### Formation energy and mean nearest-neighbour distance calculated for crystals of space group P4/mmm

The following table gives formation energy and mean nearest-neighbour distance for 11 crystals of space group P4/mmm. The values were obtained with PBEsol, as implemented in VASP 6.6.1. The mean atomic mass is not a calculated result but follows directly from the formula.

```json
[
  {"crystal": "Sr2MgPdO4", "mean atomic mass (u)": 46.25, "formation energy (eV/atom)": -1.781, "mean nearest-neighbour distance (Å)": 2.078},
  {"crystal": "ScVNi2", "mean atomic mass (u)": 53.32, "formation energy (eV/atom)": -0.223, "mean nearest-neighbour distance (Å)": 2.531},
  {"crystal": "Lu2Al8Co", "mean atomic mass (u)": 56.79, "formation energy (eV/atom)": -0.453, "mean nearest-neighbour distance (Å)": 2.703},
  {"crystal": "FeSnPb2O6", "mean atomic mass (u)": 68.49, "formation energy (eV/atom)": -1.312, "mean nearest-neighbour distance (Å)": 2.078},
  {"crystal": "Pb2BiAsO6", "mean atomic mass (u)": 79.43, "formation energy (eV/atom)": -1.023, "mean nearest-neighbour distance (Å)": 2.169},
  {"crystal": "ZrHf5N6", "mean atomic mass (u)": 88.98, "formation energy (eV/atom)": -1.977, "mean nearest-neighbour distance (Å)": 2.243},
  {"crystal": "Sr5AlCd4", "mean atomic mass (u)": 91.47, "formation energy (eV/atom)": -0.274, "mean nearest-neighbour distance (Å)": 3.420},
  {"crystal": "Al6RhIr5", "mean atomic mass (u)": 102.16, "formation energy (eV/atom)": -0.970, "mean nearest-neighbour distance (Å)": 2.582},
  {"crystal": "CoPt", "mean atomic mass (u)": 127.01, "formation energy (eV/atom)": -0.075, "mean nearest-neighbour distance (Å)": 2.622},
  {"crystal": "Ti2Ta2NbIr5", "mean atomic mass (u)": 151.16, "formation energy (eV/atom)": -0.690, "mean nearest-neighbour distance (Å)": 2.723},
  {"crystal": "LaSnPb2", "mean atomic mass (u)": 168.00, "formation energy (eV/atom)": -0.539, "mean nearest-neighbour distance (Å)": 3.418}
]
```

The formation energy and the mean nearest-neighbour distance tend to rise together: a higher formation energy usually comes with a larger mean nearest-neighbour distance. ScVNi2 and Ti2Ta2NbIr5 run against this tendency. The formation energy is -0.223 eV/atom for ScVNi2 and -0.690 eV/atom for Ti2Ta2NbIr5, but the mean nearest-neighbour distance of ScVNi2, 2.531 Å, is smaller than that of Ti2Ta2NbIr5, 2.723 Å. CoPt is also an exception: its formation energy is higher than that of LaSnPb2 (-0.075 eV/atom against -0.539 eV/atom), yet its mean nearest-neighbour distance is smaller (2.622 Å against 3.418 Å). The mean formation energy is -1.372 eV/atom for the 3 crystals that contain oxygen and -0.650 eV/atom for all others.